Using VASP 6.6.1 with G0W0@PBEsol, we computed the minimum direct gaps of 10 crystals of two elements. The results are listed in the table. All crystals had first been relaxed with r2SCAN+rVV10, and these structures were then used for the calculations. Unlike the other columns, the mean atomic mass did not come from the calculations, since it follows from the formula alone.

| crystal | structure | minimum direct gap (eV) | mean atomic mass (u) |
|---|---|---|---|
| BN | P-6m2 | 6.18 | 12.41 |
| BN | P6_3/mmc | 5.14 | 12.41 |
| AlN | P-6m2 | 3.08 | 20.49 |
| GaN | P-6m2 | 2.91 | 41.87 |
| WS2 | P6_3/mmc | 2.28 | 82.65 |
| Te2C | Pbcn | 1.73 | 89.07 |
| Te2C | Pa-3 | 2.35 | 89.07 |
| WSe2 | P6_3/mmc | 1.93 | 113.93 |
| MoTe2 | P6_3/mmc | 1.23 | 117.05 |
| WTe2 | P6_3/mmc | 1.28 | 146.35 |

At the top end, the minimum direct gap of BN (P-6m2) was 6.18 eV. At the bottom end was MoTe2, with a minimum direct gap of 1.23 eV. Crystals with a larger minimum direct gap tended to have a lower mean atomic mass. Te2C (Pa-3) and WS2 went against this. With 2.35 eV, Te2C (Pa-3) had a larger minimum direct gap than WS2, which had 2.28 eV. Even so, the mean atomic mass of Te2C (Pa-3), 89.07 u, was higher than that of WS2, 82.65 u.